### Log entry, crystals that contain sulfur: bulk modulus and maximum zone-centre phonon frequency without LO shift

We ran PBEsol calculations in the unnamed plane-wave code on 10 crystals that contain sulfur and collected their bulk modulus and maximum zone-centre phonon frequency without LO shift in the table below. Keep in mind that these calculations say nothing about whether every one of these crystals can actually be made. Some exist only on paper.

| crystal | bulk modulus (GPa) | max. phonon at Γ, no LO shift (cm⁻¹) |
|---|---|---|
| Ba3SeS2 (P-3m1) | 44.30 | 227.1 |
| BaS (rock salt) | 46.55 | 145.0 |
| Sn3Te2S (P-3m1) | 50.86 | 178.8 |
| Pb6Te2Se3S (P3m1) | 51.30 | 195.3 |
| Cd6TeSeS4 (P3m1) | 54.78 | 288.8 |
| Hg2SeS (I-42d) | 55.71 | 262.5 |
| BaSrCu2S2F2 (P4mm) | 72.59 | 305.7 |
| TaAgS3 (R3c) | 87.12 | 451.5 |
| CoNiS2 (R-3m) | 118.49 | 433.8 |
| Ti3SeS2 (Cm) | 146.68 | 375.2 |

If you sort by maximum zone-centre phonon frequency without LO shift, you will see the bulk modulus climb along with it for most of the crystals, though not for every one. For Ba3SeS2 and Sn3Te2S the rule breaks down. The maximum zone-centre phonon frequency without LO shift is 227.1 cm⁻¹ for Ba3SeS2 and 178.8 cm⁻¹ for Sn3Te2S, while the bulk modulus is 44.30 GPa for Ba3SeS2 and 50.86 GPa for Sn3Te2S, so the bulk modulus of Ba3SeS2 is lower. A further exception comes from comparing TaAgS3 with Ti3SeS2. For maximum zone-centre phonon frequency without LO shift, TaAgS3 reaches 451.5 cm⁻¹ and Ti3SeS2 reaches 375.2 cm⁻¹, so the maximum zone-centre phonon frequency without LO shift of TaAgS3 is higher. Even so, the bulk modulus of TaAgS3 (87.12 GPa) is lower than that of Ti3SeS2 (146.68 GPa).